## Computed surface energy and mean nearest-neighbour distance for films that contain silicon

The table below gives the surface energy and mean nearest-neighbour distance of 9 films that contain silicon. All values were obtained from MACE-MPA-0 calculations carried out in MACE.

| crystal | crystal structure | film | surface energy (J/m²) | mean nearest-neighbour distance (Å) |
|---|---|---|---|---|
| Y2AlSi2(100) | Immm | 4.1 Å | 1.26 | 2.649 |
| MoSiGe(100) | Cmmm | 9.3 Å | 1.53 | 2.600 |
| NbNiSi(110) | half-Heusler | 9.8 Å | 2.08 | 2.399 |
| TiCoSi(10-10) | P-62m | 5.2 Å | 2.65 | 2.390 |
| CoSi(110) | CsCl type | 9.7 Å | 1.13 | 2.345 |
| NiPdSi2(100) | Pmn2_1 | 10.1 Å | 1.54 | 2.335 |
| CoSi2(111) | fluorite | 18.4 Å | 1.51 | 2.310 |
| CoNi2Si6(11-20) | P-3m1 | 3.8 Å | 1.39 | 2.309 |
| CoNiSi4(11-20) | R-3m | 5.7 Å | 1.40 | 2.303 |

Values of the surface energy range from 1.13 J/m² for CoSi(110) to 2.65 J/m² for TiCoSi(10-10). No clear relationship between the mean nearest-neighbour distance and the surface energy is apparent in this table.